We calculate the volume per atom and density of 7 crystals of two elements. We use EAM and run the calculations in LAMMPS. The table below shows the results. Mean atomic mass is a property of the formula. It is not an output of the calculations.

```
crystal	structure	volume per atom (Å³)	mean atomic mass (u)	density (g/cm³)
MgAl2	P-3m1	18.37	26.1	2.4
Al6Cu	R-3	15.99	32.2	3.3
Fe7Ni	P4/mmm	11.52	56.2	8.1
Ti2W	I4/mmm	16.97	93.2	9.1
TaCo	CsCl type	14.14	119.9	14.1
W2Mo	Cmmm	15.88	154.5	16.2
Au3W	Fm-3m	17.42	193.7	18.5
```

Compare the mean atomic mass with the volume per atom. No clear trend links them in this set.